Table of computed electron affinity, band gap and ionisation energy for single layers

The table lists the electron affinity, band gap and ionisation energy of 10 single layers. We calculate all values with r2SCAN in VASP 6.6.1.

```
crystal,electron affinity (eV),band gap (eV),ionisation energy (eV)
CdF2,4.6,4.57,9.138
MgH2O2,0.7,4.05,4.751
GaN,2.8,2.71,5.535
CuI,2.3,2.62,4.957
MgGeBr6,5.4,2.04,7.478
GaIn5Te3Se3,4.0,1.81,5.829
NiBr2,4.9,1.78,6.679
Ge2Sb2S5,4.8,0.77,5.541
K2O,0.9,0.74,1.663
Pt3Te4S2,4.3,0.58,4.904
```

A higher ionisation energy mostly goes with a larger electron affinity in this set. CdF2 and NiBr2 illustrate a departure: the ionisation energy is 9.138 eV for CdF2 and 6.679 eV for NiBr2, but the electron affinity of CdF2 (4.6 eV) is smaller than that of NiBr2 (4.9 eV). We find a further counterexample in GaN and Pt3Te4S2. With 5.535 eV, GaN has the higher ionisation energy, while Pt3Te4S2 reaches 4.904 eV. The electron affinity of GaN, however, is smaller, at 2.8 eV compared with 4.3 eV for Pt3Te4S2.